Results for crystals of space group P4/nmm that contain copper: band gap and lattice parameter a

This table covers 11 crystals of space group P4/nmm that contain copper. For each of them it gives the band gap and lattice parameter a. The values come from LDA calculations run in VASP.

| crystal | band gap (eV) | a (Å) |
|---|---|---|
| Cu2Ge | 0.00 | 3.64 |
| TiCu | 0.00 | 3.04 |
| NaCuS | 0.45 | 3.80 |
| CuBiSO | 0.55 | 3.81 |
| BaCuTeF | 0.78 | 4.32 |
| ZrCuGe2 | 0.00 | 3.75 |
| BaCuSeF | 1.28 | 4.12 |
| CuBiTeO | 0.00 | 3.97 |
| BaCuSF | 1.45 | 3.99 |
| CuBiSeO | 0.28 | 3.87 |
| KCuTe | 0.63 | 4.46 |

The largest lattice parameter a in the table belongs to KCuTe, with 4.46 Å. The smallest belongs to TiCu, with 3.04 Å. Crystals with a larger lattice parameter a mostly have a larger band gap as well. CuBiTeO does not fit this pattern when set beside NaCuS. Its lattice parameter a is larger, 3.97 Å against 3.80 Å. Its band gap is smaller, 0.00 eV against 0.45 eV. Split the table into the 3 crystals that contain tellurium and the others. The mean lattice parameter a is 4.25 Å in the first group. It is 3.75 Å in the second. The band gaps here come from LDA. They are usually smaller than measured band gaps.